# Crystals that contain cadmium: Poisson's ratio, bulk modulus and longitudinal speed of sound

The Poisson's ratio, bulk modulus and longitudinal speed of sound given here for 16 crystals that contain cadmium are computed values. They come from MACE-MPA-0 calculations carried out with MACE.

| crystal | structure | Poisson's ratio | bulk modulus (GPa) | longitudinal speed of sound (km/s) |
|---|---|---|---|---|
| ZnCdHg2S4 | P-42m | 0.35 | 53.1 | 3.62 |
| Mn2CdSe2S | Imm2 | 0.37 | 44.0 | 3.74 |
| GaInCdS4 | P222 | 0.29 | 36.2 | 3.89 |
| MgCd3Cu8 | P-4m2 | 0.32 | 88.6 | 4.09 |
| Mg3Zn2CdSe6 | P3m1 | 0.33 | 47.7 | 4.19 |
| Eu3CdO4 | Pm-3m | 0.26 | 96.4 | 4.53 |
| MgZnCd2O4 | Cm | 0.38 | 99.7 | 4.99 |
| MgZn3Cd3O7 | Cm | 0.37 | 104.0 | 5.04 |
| Zn3CdO4 | R3m | 0.37 | 112.8 | 5.21 |
| MgCdO2 | Pm | 0.36 | 94.2 | 5.26 |
| Zn3CdO4 | I-42m | 0.37 | 116.8 | 5.29 |
| MgZn4CdO6 | P3m1 | 0.37 | 115.7 | 5.54 |
| ZnCdSn4O10 | Amm2 | 0.35 | 130.7 | 5.63 |
| Mg2Zn2CdCuO6 | Cm | 0.37 | 114.0 | 5.70 |
| AlCdNO | Pmc2_1 | 0.33 | 124.9 | 5.92 |
| Ti2MnCdO6 | R3 | 0.35 | 164.6 | 6.87 |

Of all crystals listed, Ti2MnCdO6 has the highest bulk modulus (164.6 GPa). GaInCdS4 has the lowest bulk modulus (36.2 GPa). Sorting by bulk modulus roughly sorts the crystals by longitudinal speed of sound as well. Where the bulk modulus is higher, the longitudinal speed of sound is usually higher. ZnCdHg2S4 and GaInCdS4 run against this trend. ZnCdHg2S4 has the higher bulk modulus (53.1 GPa against 36.2 GPa). Yet its longitudinal speed of sound is lower, at 3.62 km/s against 3.89 km/s. Another exception is found for MgZnCd2O4 and MgCdO2. The bulk modulus of MgZnCd2O4 is higher, at 99.7 GPa compared with 94.2 GPa for MgCdO2. Yet the longitudinal speed of sound of MgZnCd2O4 is lower, at 4.99 km/s compared with 5.26 km/s.